## Calculated maximum gap near the Fermi level and maximum atomic spin moment of point defects in crystals that contain carbon

For each of 8 point defects in crystals that contain carbon, the table gives maximum gap near the Fermi level and maximum atomic spin moment. The values come from calculations with HSE06, carried out in VASP. Structures: relaxed with PBEsol prior to the calculations reported here.

| crystal | crystal structure | defect | max. gap near the Fermi level (eV) | max. spin moment of an atom (μB) |
|---|---|---|---|---|
| ZrSiC2 | R3m | B-doped, +3.6% biaxial strain in the (0001) plane, cell of 28 atoms | 1.106 | 0.27 |
| SiCO4 | P2_1 | Al-doped, cell of 24 atoms | 7.152 | 0.28 |
| Na2PdC2 | P-3m1 | 16.7% B, −1.2% biaxial strain in the (0001) plane | 0.815 | 0.24 |
| SiGeSn2C4 | P-4m2 | In-doped, cell of 32 atoms | 1.270 | 0.13 |
| HfSiC2 | P3m1 | Al-doped, cell of 32 atoms | 0.990 | 0.20 |
| Cs2PtC2 | P-3m1 | Au-doped, cell of 30 atoms | 1.620 | 0.04 |
| MgAl2C2 | P-3m1 | 8.33% P | 2.157 | 0.02 |
| SiC | zinc blende | In-doped, cell of 32 atoms | 1.901 | 0.08 |

The maximum gap near the Fermi level is largest for Al-doped SiCO4 (7.152 eV) and smallest for Na2PdC2 with 16.7% B (0.815 eV). The data give no consistent trend of maximum gap near the Fermi level with maximum atomic spin moment.